# Crystals with the half-Heusler structure compared by volume per atom, bulk modulus and elastic constant C44

Calculations with HSE06 in VASP give the volume per atom, bulk modulus and elastic constant C44 shown here. The set holds 10 crystals with the half-Heusler structure.

| crystal | volume per atom (Å³) | bulk modulus (GPa) | C44 (GPa) |
|---|---|---|---|
| HfIrSb | 20.5 | 176.3 | 90.1 |
| TaIrSn | 19.6 | 204.3 | 96.0 |
| LiMgAs | 19.5 | 50.8 | 40.9 |
| TiIrSb | 19.0 | 173.0 | 81.9 |
| TaIrGe | 17.7 | 220.6 | 114.0 |
| TaIrSi | 17.1 | 237.3 | 123.8 |
| NbRuAs | 17.1 | 211.6 | 93.6 |
| NbRuP | 16.1 | 226.9 | 103.2 |
| NbCoGe | 14.9 | 205.7 | 113.1 |
| NbCoSi | 14.3 | 216.7 | 122.7 |

The highest bulk modulus belongs to TaIrSi (237.3 GPa). The lowest bulk modulus belongs to LiMgAs (50.8 GPa). Crystals with a higher elastic constant C44 mostly have a higher bulk modulus as well. The trend is not strict. NbCoSi goes against this. Its elastic constant C44 is higher than that of NbRuP, 122.7 GPa against 103.2 GPa. Yet its bulk modulus is lower: 216.7 GPa against 226.9 GPa.